Table of maximum gap near the Fermi level and outward shift of the neighbours for point defects in crystals that contain tungsten

The following data cover 8 point defects in crystals that contain tungsten. For each, the table gives the maximum gap near the Fermi level and outward shift of the neighbours, calculated with GFN1-xTB in tblite.

| crystal | crystal structure | defect | max. gap near the Fermi level (eV) | mean outward shift of neighbours (Å) |
|---|---|---|---|---|
| WMo3Se8 | P-6m2 | Se vacancy (site 1 of 4), cell of 35 atoms | 0.50 | −0.18 |
| W4Se7S | P3m1 | Se vacancy (site 4 of 7), cell of 35 atoms | 0.55 | −0.15 |
| W3MoSe4S4 | Pm | Se vacancy (site 1 of 4), cell of 23 atoms | 0.43 | −0.11 |
| WS2 | P6_3/mmc | S vacancy, +2% biaxial strain in the (0001) plane, cell of 23 atoms | 0.24 | −0.06 |
| W4TeS7 | P3m1 | W vacancy (site 3 of 4), cell of 35 atoms | 0.23 | −0.03 |
| W4Se5S3 | Pm | S-on-W antisite (site 2 of 4), cell of 24 atoms | 0.38 | 0.00 |
| W2MoSe2S4 | Cm | Se-on-S antisite (site 1 of 4), cell of 27 atoms | 1.42 | 0.01 |
| WMoSe4 | Pmma | Mo-on-W antisite, cell of 24 atoms | 1.17 | 0.04 |

Knowing the outward shift of the neighbours of a crystal here tells one little about its maximum gap near the Fermi level.